Effective electron mass, band gap and effective hole mass of crystals that contain barium

For 9 crystals that contain barium, the table gives the effective electron mass, band gap and effective hole mass that PBEsol calculations in GPAW yield. PBE provides the relaxed crystal structures that these calculations start from. The calculations do not produce the mean atomic mass. It follows from the formula.

| crystal | electron mass (mₑ) | band gap (eV) | mean atomic mass (u) | hole mass (mₑ) |
|---|---|---|---|---|
| Ba2NaLiAs2 (P-62m) | 0.179 | 0.63 | 75.74 | 0.2 |
| Ba2NaLiSb2 (P-62m) | 0.267 | 0.70 | 91.35 | 0.2 |
| Ba2TeO (R-3m) | 0.409 | 0.93 | 104.56 | 0.4 |
| Ba2CaCl6 (I4/mmm) | 0.418 | 4.46 | 58.60 | 2.0 |
| BaHfAl2O6 (R32) | 0.505 | 3.09 | 46.58 | 1.1 |
| BaHfAl2O6 (P4/mmm) | 0.532 | 1.99 | 46.58 | 2.0 |
| BaZrAl2O6 (P4/mmm) | 0.600 | 1.64 | 37.85 | 0.8 |
| Ba2Ta2O7 (Fd-3m) | 0.796 | 0.93 | 68.05 | 1.0 |
| BaCaYPO6 (F-43m) | 0.914 | 4.26 | 39.33 | 1.4 |

Crystals with a larger effective electron mass mostly have a lower mean atomic mass. Ba2Ta2O7 runs against this tendency: its effective electron mass is larger than that of BaHfAl2O6 (R32) (0.796 mₑ against 0.505 mₑ), yet its mean atomic mass is higher (68.05 u against 46.58 u). The 6 crystals that contain oxygen have a mean effective electron mass of 0.626 mₑ, the others a mean of 0.288 mₑ.